For 10 crystals of four elements the effective electron mass and minimum direct gap were computed with mBJ, using VASP, and the results are listed below. All structures used here come from an earlier relaxation with r2SCAN. The mean atomic mass column comes from the chemical formula alone, not from the calculations.

```
crystal      structure  electron mass (mₑ)  minimum direct gap (eV)  mean atomic mass (u)
ZrHf2SiO8         Cmm2               1.234                    4.147                  50.4
Ba2ZrTiO6        Fm-3m               0.809                    3.259                  51.0
AgHgBiS3            Cc               0.773                    1.898                 102.3
Sc2AlInO6        P-6m2               0.716                    4.524                  32.8
Sr2HgB2O6         R-3m               0.492                    3.289                  44.9
ScTaPb2O6         C2/m               0.376                    3.507                  73.6
Zn2SiSnO6           R3               0.364                    4.413                  37.4
Zn2GePb2O8        C2/m               0.342                    1.884                  57.4
Sr3HfPb2O9        Cmmm               0.248                    1.466                  66.6
Zn3CdTe2Se2         Pm               0.168                    1.860                  90.2
```

Sc2AlInO6 has the largest minimum direct gap, at 4.524 eV, while Sr3HfPb2O9 has the smallest, at 1.466 eV. If you compare minimum direct gaps and mean atomic masses, the crystals with the larger minimum direct gaps mostly have the lower mean atomic masses. An example that does not fit is AgHgBiS3 against Sr3HfPb2O9: 1.898 eV against 1.466 eV in minimum direct gap, but 102.3 u against 66.6 u in mean atomic mass, so the mean atomic mass of AgHgBiS3 is higher. Another exception shows up when ScTaPb2O6 is compared with Ba2ZrTiO6. The minimum direct gap of ScTaPb2O6 is larger, 3.507 eV against 3.259 eV, yet its mean atomic mass is higher: 73.6 u for ScTaPb2O6 and 51.0 u for Ba2ZrTiO6.